### Results for crystals of space group I4/mmm: density and volume per atom

For 9 crystals of space group I4/mmm, the density and volume per atom were calculated with HSEsol in the unnamed plane-wave code. The values are collected in the following table. The mean atomic mass follows from the chemical formula, so it does not depend on the calculations.

```
crystal   density (g/cm³)  mean atomic mass (u)  volume per atom (Å³)
Al2Ni5Cu              7.9                 51.37                  10.8
Cr2Al                 6.1                 43.66                  11.9
WSi2                 10.1                 80.00                  13.2
V2Ga                  7.2                 57.20                  13.3
V2Al                  5.2                 42.96                  13.6
WGe2                 12.4                109.70                  14.6
V2In                  7.8                 72.23                  15.3
Nb2Ru                 9.9                 95.63                  16.0
Ta2Ru                15.9                154.32                  16.1
```

Crystals with a larger volume per atom tend to have a higher mean atomic mass as well. One counterexample is V2Al, whose volume per atom of 13.6 Å³ is larger than that of Al2Ni5Cu (10.8 Å³). Its mean atomic mass of 42.96 u is nevertheless lower than the 51.37 u found for Al2Ni5Cu. Averaged over the 3 crystals that contain aluminium, the volume per atom is 12.1 Å³. For the remaining crystals the mean is 14.8 Å³.